# Effective electron mass and minimum direct gap of crystals that contain indium: calculated values

This exercise uses calculated data for 6 crystals that contain indium. The table gives effective electron mass and minimum direct gap, obtained with PBEsol in Elk. Before these calculations, all structures had been relaxed with PBE. The mean atomic mass is not a calculated result. It follows directly from the chemical formula.

| crystal | structure | electron mass (mₑ) | mean atomic mass (u) | minimum direct gap (eV) |
|---|---|---|---|---|
| Be2InN2Cl | P-6m2 | 0.25 | 33 | 0.8 |
| YInN2 | P4/nmm | 0.27 | 58 | 0.7 |
| ScInN2 | P4/mmm | 0.09 | 47 | 0.6 |
| ScInN2 | P4/nmm | 0.31 | 47 | 0.6 |
| InBSbP | R3m | 0.33 | 70 | 0.5 |
| GaInP2 | R3m | 0.06 | 62 | 0.5 |

There is a general trend between the mean atomic mass and the minimum direct gap. It is not strict, but a higher mean atomic mass mostly means a smaller minimum direct gap. An example against the trend is YInN2 compared with ScInN2 (P4/mmm). With 58 u against 47 u, YInN2 has the higher mean atomic mass. Its minimum direct gap, however, is larger: 0.7 eV against 0.6 eV.